Calculations with PBEsol in VASP 6.6.1 give the distance to the site's neighbours and change in volume per atom of the 19 point defects in crystals that contain selenium shown in the table.

\begin{tabular}{lrrrr}
\hline
crystal & crystal structure & defect & mean distance to neighbours (Å) & change in volume (\%) \\
\hline
NaNbSe2 & P6\_3/mmc & 12.5\% Ba, +1.2\% biaxial strain in the (0001) plane & 3.08 & 2.263 \\
BaTeSe & Cc & 12.5\% Cl & 3.04 & -2.026 \\
PbSe & I4/mmm & 12.5\% Au, +1\% biaxial strain in the (001) plane & 2.99 & -2.668 \\
In2SeS2 & Cc & 25\% Br & 2.97 & 7.207 \\
AgBiSe2 & R-3m & 12.5\% Sb & 2.94 & 1.408 \\
ZnCd5Te5Se & P3m1 & Br-doped, cell of 36 atoms & 2.86 & 0.448 \\
CdPb4Se5 & I4/mmm & 25\% Al & 2.84 & -6.278 \\
MgSe & rock salt & Sb-doped, cell of 32 atoms & 2.83 & 1.873 \\
Ag2Se & P2\_12\_12\_1 & Te-doped, cell of 24 atoms & 2.80 & 2.071 \\
Se & C2 & 8.33\% Bi, +2\% biaxial strain in the (11-20) plane & 2.77 & -0.055 \\
Cr4AlCuSe8 & F-43m & 12.5\% I & 2.69 & 3.806 \\
NaCrSe2 & R-3m & 25\% Mg & 2.65 & 1.768 \\
Zn4SeS3 & Pm & 6.25\% In & 2.63 & 2.758 \\
Hg2TeSe & P3m1 & Au-doped, cell of 36 atoms & 2.61 & -1.193 \\
Zn2SeS & R3m & 14.3\% Bi & 2.60 & 2.277 \\
Zn3SeS2 & Cm & 12.5\% Sb & 2.55 & 3.087 \\
Cs2TiCu2Se4 & P4\_2/mcm & Pt-doped, cell of 36 atoms & 2.50 & 0.524 \\
Cr2CuSe4 & spinel & Fe-doped, cell of 28 atoms & 2.33 & 0.741 \\
In2Fe2SeC & P4mm & Cl-doped, cell of 24 atoms & 2.23 & -0.254 \\
\hline
\end{tabular}

Knowing the change in volume per atom of a crystal in this table says little about its distance to the site's neighbours. At one end of the change in volume per atom range stands In2SeS2 with 25% Br with 7.207 %. At the other end stands CdPb4Se5 with 25% Al with −6.278 %.